Films that contain phosphorus: calculated mean nearest-neighbour distance and surface energy

The table lists the mean nearest-neighbour distance and surface energy of 11 films that contain phosphorus, calculated with PET-OMAD-S in UPET.

| crystal | crystal structure | film | mean nearest-neighbour distance (Å) | surface energy (J/m²) |
|---|---|---|---|---|
| Ga5P4N(100) | Imm2 | 7.4 Å | 2.16 | 0.80 |
| GaP(110) | zinc blende | 15.6 Å | 2.34 | 0.88 |
| GaAlP2(010) | Pmc2_1 | 20.0 Å | 2.34 | 0.91 |
| Ir2P(111) | antifluorite | 12.9 Å | 2.38 | 2.29 |
| AlInP2(11-20) | P3m1 | 6.0 Å | 2.38 | 0.78 |
| AlGa2As2P(100) | I-4m2 | 7.9 Å | 2.39 | 0.75 |
| AlGaTlP3(010) | Imm2 | 6.0 Å | 2.40 | 0.81 |
| GaIn2P3(010) | Imm2 | 6.1 Å | 2.44 | 0.79 |
| Ga2In3As2P3(100) | Imm2 | 8.3 Å | 2.46 | 0.64 |
| In5Sb2P3(100) | I-4m2 | 4.3 Å | 2.56 | 0.47 |
| CsCd4P3(11-20) | R-3m | 8.7 Å | 2.68 | 0.44 |

The smallest mean nearest-neighbour distance in the table is that of Ga5P4N(100) (2.16 Å), and the largest mean nearest-neighbour distance is that of CsCd4P3(11-20) (2.68 Å). Crystals with a larger mean nearest-neighbour distance tend to have a lower surface energy. Ir2P(111) and Ga5P4N(100) depart from this tendency. Ir2P(111) has the larger mean nearest-neighbour distance (2.38 Å against 2.16 Å), yet its surface energy (2.29 J/m²) is higher than that of Ga5P4N(100) (0.80 J/m²). A similar departure occurs for AlGaTlP3(010) and AlInP2(11-20). Although AlGaTlP3(010) has the larger mean nearest-neighbour distance (2.40 Å, compared with 2.38 Å for AlInP2(11-20)), the surface energy of AlGaTlP3(010) is higher, at 0.81 J/m² against 0.78 J/m². Although the mean nearest-neighbour distance of Ir2P(111) (2.38 Å) is close to that of AlGaTlP3(010) (2.40 Å), the surface energy is 2.29 J/m² for Ir2P(111) and 0.81 J/m² for AlGaTlP3(010).